# A table of band gap, Young's modulus and elastic constant C33 for crystals that contain barium

Here we compare 10 crystals that contain barium by their band gap, Young's modulus and elastic constant C33. Every value comes from a PBEsol calculation in VASP 6.6.1.

```
crystal              band gap (eV)  Young's modulus (GPa)  C33 (GPa)
BaSr2Hf3O9 (P4/mmm)            3.6                 264.48        367
Ba2CaWO6 (I4/m)                2.9                 132.19        241
BaLaAlO4 (I4mm)                2.7                 185.00        234
BaPbO2 (R-3m)                  0.0                  41.62        161
BaAlS2F (P4/mmm)               0.0                 137.97        132
Ba2MgS3 (P-3m1)                1.9                  59.16         89
BaAu2Se2 (I4/mmm)              0.0                  45.50         89
Ba2SnS3 (P-3m1)                1.4                  65.25         73
BaSe3 (P-42_1m)                0.9                  57.59         54
BaNa2 (P6_3/mmc)               0.0                  14.81         18
```

Where the Young's modulus is higher, the band gap tends to be larger too. With a Young's modulus of 137.97 GPa, BaAlS2F outranks Ba2MgS3 at 59.16 GPa. Its band gap, however, comes out smaller: 0.0 eV for BaAlS2F against 1.9 eV for Ba2MgS3. Among the crystals, 4 contain oxygen. Their mean Young's modulus is 155.82 GPa, against 63.38 GPa for all the others.